## Calculated mean nearest-neighbour distance and band gap of crystals that contain oxygen

The following table contains calculated values of the mean nearest-neighbour distance and band gap for 9 crystals that contain oxygen. The calculations were carried out in SIESTA with LDA.

```
crystal	structure	mean nearest-neighbour distance (Å)	band gap (eV)
W2S5O	I4/mmm	2.151	0.00
GeSnO2	P4/nmm	2.150	0.53
MgZrO3	I4/mcm	2.094	2.00
ZrHfO4	P2_1/c	2.064	3.61
MgZrO3	P4mm	2.011	2.07
MnAsO3	R3m	1.896	0.00
ZnCdWMoO8	P2	1.876	2.37
Zr2SiGeO8	I-4	1.786	4.01
CrWO6	P4cc	1.727	0.00
```

No consistent connection is found between the band gap and the mean nearest-neighbour distance of the crystals listed.